Using MACE-MPA-0 in MACE, we calculated the outward shift of the neighbours, defect formation energy and maximum shift of a host atom of 8 niobium vacancies, which the table below summarizes.

| crystal | crystal structure | defect | mean outward shift of neighbours (Å) | defect formation energy (eV) | max. shift of a host atom (Å) |
|---|---|---|---|---|---|
| TiNbC2 | P4/mmm | Nb vacancy, cell of 31 atoms | 0.039 | 6.126 | 0.051 |
| TaNbP2 | Cm | Nb vacancy (site 2 of 3), cell of 35 atoms | -0.049 | 3.034 | 0.083 |
| NbW2Mo2 | I4mm | Nb vacancy, cell of 24 atoms | -0.009 | 4.149 | 0.024 |
| HfTaNbC3 | P3m1 | Nb vacancy, cell of 23 atoms | 0.059 | 5.529 | 0.064 |
| TaNbN2 | P-3m1 | Nb vacancy, cell of 35 atoms | 0.029 | 1.544 | 0.186 |
| TiTaNb2C4 | P2/m | Nb vacancy (site 1 of 2), cell of 31 atoms | 0.044 | 5.245 | 0.061 |
| Hf2NbCN2 | P3m1 | Nb vacancy, cell of 23 atoms | 0.066 | 2.814 | 0.104 |
| Nb2N | P-31m | Nb vacancy, cell of 26 atoms | 0.018 | 1.236 | 0.115 |

Values of the maximum shift of a host atom lie between 0.024 Å, for the Nb vacancy in NbW2Mo2, and 0.186 Å, for the Nb vacancy in TaNbN2. The maximum shift of a host atom mostly decreases as the defect formation energy increases. Compared with the Nb vacancy in NbW2Mo2, the Nb vacancy in HfTaNbC3 has a higher defect formation energy (5.529 eV against 4.149 eV) but a larger maximum shift of a host atom (0.064 Å against 0.024 Å), contrary to the trend. Separating the 3 crystals that contain nitrogen from the rest gives a mean maximum shift of a host atom of 0.135 Å for this group and 0.057 Å for the remainder.